### Computed ionisation energy and band gap for a set of films with (010) faces that contain fluorine

Listed below are 16 films with (010) faces that contain fluorine with their ionisation energy and band gap. All values were computed with PBEsol using Quantum ESPRESSO.

```
crystal	crystal structure	film	ionisation energy (eV)	band gap (eV)
Ca2HF3(010)	–	7 Å, H at the surface	5.715	4.6
CaPbF4(010)	P2_1/m	7.5 Å	6.661	4.7
NaAgH2F4(010)	C2/m	5.3 Å	5.802	2.9
ZrSiN2F2(010)	Fdd2	4.9 Å	6.294	2.6
Ca2ClF3(010)	–	7 Å, Cl at the surface	8.029	6.0
Zr3Si3N6Cl2F4(010)	–	7 Å, Cl at the surface	5.915	2.7
Si3GeF(010)	–	13 Å, H-capped, F at the surface	6.848	0.4
Sr2Cl3F(010)	–	13 Å, F at the surface	6.464	5.0
BiF3(010)	Pnma	3.6 Å	8.307	4.3
LiInF4(010)	Pbcn	17.6 Å	9.330	3.2
CsSO2F(010)	Pnma	9.5 Å	6.332	4.0
BaSrI2F2(010)	P2_1/m	6.8 Å	5.604	4.0
Si2Ge2F(010)	–	13 Å, H-capped, F at the surface	6.701	0.2
Zr3Si3H2N6F4(010)	–	7 Å, H at the surface	5.607	2.5
Zr3Si3Br2N6F4(010)	–	7 Å, Br at the surface	5.808	2.8
PbF2(010)	Pnma	5.8 Å	6.155	4.4
```

At the two ends of the range in ionisation energy stand LiInF4(010), with 9.330 eV, and BaSrI2F2(010), with 5.604 eV. No clear relation between band gap and ionisation energy is apparent in this table. Dividing the table by whether the crystals contain hydrogen gives 3 crystals with a mean ionisation energy of 5.708 eV and a remainder with a mean of 6.804 eV.